**Films with (11-20) faces compared by ionisation energy, electron affinity and band gap**

This table holds ionisation energy, electron affinity and band gap for 10 films with (11-20) faces. The values come from SCAN calculations run in VASP. These calculations start from structures that had already been relaxed with PBE.

| crystal | crystal structure | film | ionisation energy (eV) | electron affinity (eV) | band gap (eV) |
|---|---|---|---|---|---|
| Cs6IClO2(11-20) | P-6m2 | 8.1 Å | 2.48 | 0.71 | 1.77 |
| LaLuO3(11-20) | P3m1 | 7.5 Å | 4.39 | 1.07 | 3.32 |
| GeTe(11-20) | – | 13 Å, Ge at the surface | 4.90 | 4.21 | 0.69 |
| Ga2In3Sb2As3(11-20) | R3m | 8.8 Å | 4.95 | 4.05 | 0.89 |
| AlInSbAs(11-20) | R3m | 6.6 Å | 5.14 | 4.65 | 0.49 |
| GaInSb2(11-20) | P3m1 | 4.5 Å | 5.19 | 3.77 | 1.42 |
| Al3Sb2As(11-20) | P3m1 | 8.6 Å | 5.21 | 4.16 | 1.05 |
| KBiO3(11-20) | R-3c | 6.0 Å | 6.00 | 5.63 | 0.38 |
| Al4GaP5(11-20) | R3m | 3.9 Å | 6.23 | 3.73 | 2.50 |
| KBrO3(11-20) | R3m | 6.0 Å | 7.12 | 2.05 | 5.08 |

KBrO3(11-20) tops the table in band gap with 5.08 eV, while KBiO3(11-20) comes last with 0.38 eV. In most pairs, the crystal with the larger band gap has the smaller electron affinity. An exception appears with KBrO3(11-20) (band gap 5.08 eV, electron affinity 2.05 eV) and Cs6IClO2(11-20) (band gap 1.77 eV, electron affinity 0.71 eV): the crystal with the larger band gap, KBrO3(11-20), has the larger electron affinity. Averaged over the 4 crystals that contain oxygen, the band gap is 2.64 eV, against 1.17 eV for the rest.